## Crystals of two elements: volume per atom and density

For 15 crystals of two elements, the table gives the volume per atom and density as calculated with SevenNet-l3i5+D3(BJ) in SevenNet. The column for mean atomic mass comes from the formula alone.

```
crystal	volume per atom (Å³)	mean atomic mass (u)	density (g/cm³)
CrI2 (P2_1)	31.23	101.9	5.420
ZnTe (zinc blende)	28.32	96.5	5.657
CsF (rock salt)	27.75	76.0	4.546
TeSe5 (C2)	26.42	87.1	5.474
P2S5 (Fdd2)	24.33	31.7	2.167
Ta2O5 (I4/mmm)	19.13	63.1	5.480
Nb2O5 (Pbam)	17.38	38.0	3.628
BaO2 (I4/mmm)	16.92	56.4	5.541
CdO (zinc blende)	16.78	64.2	6.354
GeO2 (P6_422)	16.55	34.9	3.500
SrO2 (I4/mmm)	14.01	39.9	4.728
CaF2 (fluorite)	13.64	26.0	3.168
ZnO (P6_3mc)	12.14	40.7	5.564
TiO2 (P4_2/nmc)	9.85	26.6	4.488
SiO2 (fluorite)	7.89	20.0	4.218
```

The table shows a tendency for mean atomic mass and density to rise together. The tendency does not hold for CrI2 and CdO. With 101.9 u against 64.2 u, CrI2 has the higher mean atomic mass, yet its density (5.420 g/cm³) is lower than that of CdO (6.354 g/cm³). CrI2 is less dense than CdO even though its atoms are heavier. The reason is that they take up more room: 31.23 Å³ per atom against 16.78 Å³. We see the same break for CsF compared with ZnO. The mean atomic mass of CsF is higher, at 76.0 u against 40.7 u for ZnO, while its density is lower, at 4.546 g/cm³ against 5.564 g/cm³. A larger volume per atom explains why CsF falls behind ZnO in density despite heavier atoms. The volumes per atom are 27.75 Å³ for CsF and 12.14 Å³ for ZnO. The table places CdO at one end of the density range, with 6.354 g/cm³, and P2S5 at the other, with 2.167 g/cm³.